For 11 point defects in crystals that contain oxygen, the table gives the change in volume per atom, maximum atomic spin moment, maximum gap near the Fermi level and distance to the site's neighbours as calculated with PBE in VASP 6.6.1.

| crystal | crystal structure | defect | change in volume (%) | max. spin moment of an atom (μB) | max. gap near the Fermi level (eV) | mean distance to neighbours (Å) |
|---|---|---|---|---|---|---|
| LuAl2GaO6 | R3 | Cd-doped, cell of 40 atoms | 2.9 | 0.086 | 3.390 | 2.28 |
| LaVO4 | I4_1/amd | Zr-doped, cell of 36 atoms | 2.2 | 0.106 | 2.975 | 1.96 |
| LuTaO4 | P2/c | Hf-doped, cell of 24 atoms | 1.5 | 0.151 | 4.268 | 2.10 |
| Mg2SiGeO6 | R3 | Bi-doped, cell of 40 atoms | 3.6 | 0.173 | 2.176 | 2.21 |
| ZrHfSi2O8 | I-4m2 | 16.7% B | −1.6 | 0.178 | 4.270 | 1.50 |
| TiO2 | C2 | 12.5% Al | 0.6 | 0.381 | 3.110 | 1.77 |
| Cd2As2O7 | C2/m | N-doped, cell of 33 atoms | 0.3 | 0.489 | 0.864 | 1.78 |
| HfSnPb2O6 | Amm2 | 16.7% N | 1.8 | 0.497 | 1.336 | 2.19 |
| Al2O3 | R3m | 4.76% N, −2% biaxial strain in the (0001) plane | 1.3 | 0.512 | 2.269 | 2.07 |
| MgZnO2 | P-4m2 | Cu-doped, cell of 32 atoms | −0.1 | 0.579 | 1.084 | 2.02 |
| LiTaO3 | R-3 | 12.5% W | −0.4 | 0.640 | 3.525 | 2.00 |

No crystal here exceeds Cd-doped LuAl2GaO6 in distance to the site's neighbours, and none falls below ZrHfSi2O8 with 16.7% B. A larger distance to the site's neighbours is, for the most part, accompanied by a larger change in volume per atom. Al2O3 with 4.76% N and Zr-doped LaVO4 depart from this pattern. The distance to the site's neighbours is larger for Al2O3 with 4.76% N (2.07 Å) than for Zr-doped LaVO4 (1.96 Å), yet the change in volume per atom of Al2O3 with 4.76% N, at 1.3 %, is smaller than the 2.2 % found for Zr-doped LaVO4.